Results for crystals that contain scandium: transverse speed of sound and shear modulus

I've put the transverse speed of sound and shear modulus of 10 crystals that contain scandium into the table below. The figures come from PET-MAD-S 1.6 calculations run in UPET 0.3.1.

```
crystal,transverse speed of sound (km/s),shear modulus (GPa)
Sc4ZnCdSe8 (C2),1.57,9.98
ScZn2Te3F (P-6m2),1.58,16.02
Sc4Cu4Se7S (Imm2),1.63,11.91
ScAg (CsCl type),2.38,35.87
Th3ScAs4 (Pm-3m),2.59,55.75
Sc8Te3Se5 (Imm2),2.75,40.21
ScAlBiN3 (P3m1),3.42,87.45
ScAlIn2N4 (Pm),3.43,63.10
Na2LiSc3N3Cl3 (Cm),3.86,44.74
ScAl2InN4 (Pm),4.16,76.43
```

- On the whole, crystals with a higher transverse speed of sound also have a higher shear modulus, though not without exceptions.
- Na2LiSc3N3Cl3 goes against this: its transverse speed of sound is higher than that of ScAlBiN3 (3.86 km/s against 3.42 km/s), yet its shear modulus is lower (44.74 GPa against 87.45 GPa).
- The mean shear modulus is 75.66 GPa for the 3 crystals that contain aluminium and 30.64 GPa for all the others.